Listed below are the distance to the site's neighbours and change in volume per atom of 6 point defects in crystals that contain silicon. All values were calculated with GAM in VASP.

| crystal | crystal structure | defect | mean distance to neighbours (Å) | change in volume (%) |
|---|---|---|---|---|
| AlCo2Si2 | P-3m1 | Cd-doped, cell of 45 atoms | 2.448 | 1.52 |
| WSi2 | P6_222 | 5.56% As | 2.604 | 0.94 |
| NiSi2 | fluorite | Mn-doped, cell of 24 atoms | 2.385 | 0.55 |
| ZnCdSi2P4 | I-4 | Hg-doped, cell of 40 atoms | 2.555 | −0.02 |
| TiSi2GeO8 | Pm | Al-doped, cell of 48 atoms | 1.909 | −0.31 |
| TiWSi3C5 | P3m1 | N-doped, cell of 40 atoms | 1.942 | −0.60 |

In the table, the largest change in volume per atom belongs to Cd-doped AlCo2Si2 (1.52 %) and the smallest change in volume per atom to N-doped TiWSi3C5 (−0.60 %). A larger change in volume per atom mostly goes with a larger distance to the site's neighbours. One exception is Cd-doped AlCo2Si2, whose change in volume per atom (1.52 %) is larger than that of WSi2 with 5.56% As (0.94 %) while its distance to the site's neighbours (2.448 Å) is smaller than that of WSi2 with 5.56% As (2.604 Å).